**Calculated surface energy and mean nearest-neighbour distance for films that contain copper**

Using LAMMPS 22 Jul 2025 and MEAM, I worked out the surface energy and mean nearest-neighbour distance of 13 films that contain copper. The results are gathered in the table.

<table>
<tr><th>crystal</th><th>crystal structure</th><th>film</th><th>surface energy (J/m²)</th><th>mean nearest-neighbour distance (Å)</th></tr>
<tr><td>Cu3Pd(111)</td><td>Cu3Au type</td><td>10.6 Å</td><td>1.29</td><td>2.5260</td></tr>
<tr><td>Ni2Cu3(10-11)</td><td>R-3m</td><td>6.4 Å</td><td>1.58</td><td>2.4699</td></tr>
<tr><td>NiCu6(001)</td><td>C2/m</td><td>7.5 Å</td><td>1.44</td><td>2.5015</td></tr>
<tr><td>NiCu3(11-20)</td><td>R-3m</td><td>3.7 Å</td><td>1.51</td><td>2.4329</td></tr>
<tr><td>Cu5Pd(100)</td><td>C2/m</td><td>19.0 Å</td><td>1.02</td><td>2.5174</td></tr>
<tr><td>Cu5Pt(100)</td><td>C2/m</td><td>5.2 Å</td><td>1.26</td><td>2.5346</td></tr>
<tr><td>NiCu2(010)</td><td>Immm</td><td>9.0 Å</td><td>1.51</td><td>2.4953</td></tr>
<tr><td>Cu2Pt(100)</td><td>I4/mmm</td><td>4.1 Å</td><td>1.68</td><td>2.4589</td></tr>
<tr><td>CoCu2(001)</td><td>I4/mmm</td><td>16.9 Å</td><td>1.39</td><td>2.5151</td></tr>
<tr><td>Cu3Pt(010)</td><td>C2/m</td><td>8.1 Å</td><td>1.71</td><td>2.5092</td></tr>
<tr><td>NiCu(11-20)</td><td>R-3m</td><td>6.2 Å</td><td>1.66</td><td>2.4532</td></tr>
<tr><td>Co3Cu2(001)</td><td>Immm</td><td>6.3 Å</td><td>1.55</td><td>2.4579</td></tr>
<tr><td>NiCu5(010)</td><td>C2/m</td><td>11.3 Å</td><td>1.44</td><td>2.4907</td></tr>
</table>

- Crystals with a larger mean nearest-neighbour distance mostly turn out to have a lower surface energy.
- The tendency does not hold for Cu3Pt(010) compared with NiCu3(11-20). Although the mean nearest-neighbour distance of Cu3Pt(010) is larger (2.5092 Å against 2.4329 Å), its surface energy, 1.71 J/m², is higher than the 1.51 J/m² of NiCu3(11-20).
- Nearly equal mean nearest-neighbour distances need not mean similar surface energies. Cu5Pd(100) has 2.5174 Å and 1.02 J/m², CoCu2(001) has 2.5151 Å and 1.39 J/m².
- If I sort the table by surface energy, Cu3Pt(010) comes out on top at 1.71 J/m² and Cu5Pd(100) at the bottom at 1.02 J/m².